For 17 point defects in crystals that contain silicon, the distance to the site's neighbours and change in volume per atom were calculated with SevenNet-l3i5 using SevenNet 0.13.0, and the results are given in the following table.

```
crystal	crystal structure	defect	mean distance to neighbours (Å)	change in volume (%)
Si9Ge	I-4	C-doped, cell of 40 atoms	2.007	-3.022
W3MoSi8	P2/m	Mn-doped, cell of 24 atoms	2.590	-1.156
Si8GeC7	Pm	12.5% P	1.929	-0.466
Si3Ge2C	P3m1	8.33% Ga, +2.25% biaxial strain in the (0001) plane	2.405	-0.383
SiC	P6_3mc	4.17% N	1.915	-0.238
Co8Si7Ge	R3	Ni-doped, cell of 32 atoms	2.569	0.323
W2MoSi6	C2/m	As-doped, cell of 45 atoms	2.648	0.527
SrNbRu2Si2	P4mm	Zr-doped, cell of 24 atoms	2.876	0.703
TiSiGe2N4O2	P1	8.33% C	1.871	0.868
CoNi3Si8	Pmmm	As-doped, cell of 24 atoms	2.358	1.041
Si5GeN8	Pm	6.25% C	1.797	1.508
Si2Ge	P-3m1	Sb-doped, cell of 24 atoms	2.615	1.814
TiTaSi4	Amm2	Sn-doped, cell of 30 atoms	2.692	2.052
Si4GeSn3	Cm	Bi-doped, cell of 32 atoms	2.773	2.562
MgSiO3	Cmcm	Ga-doped, cell of 30 atoms	1.976	3.542
Si3Ge3N8	P-6	In-doped, cell of 28 atoms	2.067	3.941
SnSiO4	I-4	Sb-doped, cell of 30 atoms	1.965	4.742
```

The values did not reveal any clear connection between the change in volume per atom and the distance to the site's neighbours. Splitting the table gave a mean change in volume per atom of 3.051 % for the 3 crystals that contain oxygen and of 0.658 % for the others.